### Density of states near the Fermi level and formation energy of crystals of space group P-3m1

The table lists the density of states near the Fermi level and formation energy of 15 crystals of space group P-3m1. All values were calculated with r2SCAN in the unnamed code. The results do not establish that all these crystals can be prepared. A number of them are known only in theory.

| crystal | DOS within 0.2 eV of the Fermi level (states/eV per atom) | formation energy (eV/atom) |
|---|---|---|
| Y3Mg2Sn | 0.6 | -0.400 |
| TiTa2C3 | 0.3 | -0.883 |
| NiAuSn2 | 0.4 | -0.199 |
| Ti3SbO2 | 0.8 | -1.694 |
| Hf2TiC2N | 0.2 | -1.409 |
| Ti4Al2CN | 0.4 | -1.059 |
| CrMo3N4 | 0.6 | -0.475 |
| In2AgAu2 | 0.3 | -0.217 |
| Ti4Mo2CN | 0.8 | -0.683 |
| In3Ag2 | 0.4 | -0.002 |
| AlCu2Ag | 0.2 | -0.006 |
| Ir3Si2 | 0.2 | -0.677 |
| SrCd2Si2 | 0.6 | -0.036 |
| Zr2HfN3 | 0.3 | -1.930 |
| ZrWN2 | 0.3 | -0.864 |

The formation energy ranges from -1.930 eV/atom for Zr2HfN3 to -0.002 eV/atom for In3Ag2. No clear trend connects the formation energy with the density of states near the Fermi level in this set.